**Summary of band gap and ionisation energy across films that contain selenium**

Below are 9 films that contain selenium with their band gap and ionisation energy. All values were calculated with HSEsol in VASP. I should mention that the crystal structures were relaxed beforehand with LDA, not with the method used here.

| crystal | crystal structure | film | band gap (eV) | ionisation energy (eV) |
|---|---|---|---|---|
| NaNbSeS(11-20) | P-6m2 | 8.5 Å | 0.47 | 4.051 |
| Sc2GeTe3Se(010) | Imm2 | 8.6 Å | 0.75 | 4.670 |
| TlBiTeSe(11-20) | R3m | 8.7 Å | 1.22 | 4.898 |
| Hg2TeSe(11-20) | P3m1 | 6.6 Å | 1.77 | 5.787 |
| Fe3Se2S4(001) | – | 8 Å, Se at the surface | 1.87 | 5.838 |
| CdHgSeS(11-20) | R3m | 8.4 Å | 1.89 | 6.176 |
| CdSe(10-10) | wurtzite | 14.8 Å | 1.93 | 6.231 |
| Cd2TeSe(11-20) | P3m1 | 8.8 Å | 2.37 | 6.130 |
| MgSnSeS(11-20) | R3m | 3.9 Å | 2.99 | 5.709 |

On the whole, crystals with a larger band gap also have a higher ionisation energy, though not without exceptions. MgSnSeS(11-20) goes against this: its band gap is larger than that of CdHgSeS(11-20) (2.99 eV against 1.89 eV), yet its ionisation energy is lower (5.709 eV against 6.176 eV). If you take the 3 crystals that contain cadmium, their mean ionisation energy comes to 6.179 eV, against 5.159 eV for the remainder.